The mean nearest-neighbour distance and density tabulated here were calculated for 10 crystals that contain carbon. The calculations used PBE and were run in VASP 6.6.1. The mean atomic mass is not a calculated result but follows directly from the chemical formula.

```
crystal              mean atomic mass (u)  mean nearest-neighbour distance (Å)  density (g/cm³)
HfC (NiAs type)                      95.3                                2.371             11.9
Zr6PC2N (R3)                         61.6                                2.324              6.2
Si6Ge5C (P3m1)                       45.3                                2.289              3.8
Ta3Nb3Ru2C4 (P-3m1)                  89.3                                2.280             11.3
SnC (wurtzite)                       65.4                                2.199              6.6
TaVSnC (Pmm2)                        90.7                                2.186              8.6
Al8Si3C3 (Cm)                        24.0                                2.153              2.5
Ti6CN5 (P-3m1)                       30.8                                2.125              5.3
Ti4AlCN4 (R3m)                       28.6                                2.111              5.0
Hf2TaSi9C12 (P31m)                   39.0                                1.932              5.5
```

At 11.9 g/cm³, the density of HfC exceeds that of every other entry, and at 2.5 g/cm³, the density of Al8Si3C3 is below all the rest. Crystals with a higher mean atomic mass tend, on the whole, to have a higher density as well.

One departure from the trend involves Si6Ge5C and Ti6CN5. The mean atomic mass is 45.3 u for Si6Ge5C and 30.8 u for Ti6CN5, whereas the density is 3.8 g/cm³ and 5.3 g/cm³ respectively, so the density of Si6Ge5C is lower despite its higher mean atomic mass. Si6Ge5C has heavier atoms than Ti6CN5, yet each occupies 19.98 Å³ on average against 9.69 Å³. This larger volume per atom accounts for its lower density. The 3 crystals that contain silicon have a mean density of 3.9 g/cm³, against 7.8 g/cm³ for the rest.